Here we turn to 8 crystals of three elements. Their shear modulus, band gap, linear thermal expansion coefficient at 300 K and entropy at 298 K, as listed in the table, come from calculations with PBEsol performed in Quantum ESPRESSO 7.5.

```
crystal            shear modulus (GPa)  band gap (eV)  linear thermal expansion at 300 K (×10⁻⁶/K)  entropy at 298 K (J/(K·mol of atoms))
AlGaF6 (R-3)                        52            6.1                                         20.7                                     19
Sr2FeH6 (Fm-3m)                     35            1.2                                         14.6                                     13
Cu6AuPd (Fm-3m)                     66            0.0                                         12.9                                     34
BeAlNi2 (Heusler)                   56            0.0                                         11.1                                     23
HgAs2O6 (P-31m)                     38            0.7                                          8.4                                     19
Ni3IrSi8 (Pm-3m)                    66            0.0                                          8.4                                     22
TiVC2 (P4/mmm)                     217            0.0                                          6.4                                     13
Mg2TeSe (Cm)                        12            2.0                                          3.5                                     37
```

No crystal in the table exceeds TiVC2 in shear modulus (217 GPa), and none falls below Mg2TeSe (12 GPa). Broadly speaking, band gap and shear modulus move in opposite directions: the crystals whose band gap is larger mostly show a lower shear modulus. Counter to this trend, the band gap of AlGaF6 (6.1 eV) is larger than that of Sr2FeH6 (1.2 eV), and yet the shear modulus of AlGaF6 (52 GPa) is higher than that of Sr2FeH6 (35 GPa).